### Worked example: elastic constant C44 and mean nearest-neighbour distance of crystals of space group R3

The table below lists the elastic constant C44 and mean nearest-neighbour distance of 9 crystals of space group R3, all calculated with SevenNet-l3i5 in SevenNet.

```
crystal    C44 (GPa)  mean nearest-neighbour distance (Å)
Hg6Se5S        10.56                               2.6646
Co4SiGe3       45.28                               2.3527
YGa2InO6       60.33                               2.0256
AlGa6Sb7       15.40                               2.6738
Ti3AlO6        62.61                               1.9526
Si3Pb3N8       39.98                               1.8505
TiIn3O6        47.15                               2.0831
Li2NbSbS6       0.65                               2.4162
Ru4GeSn3       27.90                               2.5583
```

The elastic constant C44 and the mean nearest-neighbour distance tend to move in opposite directions: where the elastic constant C44 is higher, the mean nearest-neighbour distance is usually smaller. A case that runs against it is YGa2InO6, whose elastic constant C44 of 60.33 GPa exceeds the 39.98 GPa of Si3Pb3N8, while its mean nearest-neighbour distance of 2.0256 Å is larger than the value for Si3Pb3N8, 1.8505 Å.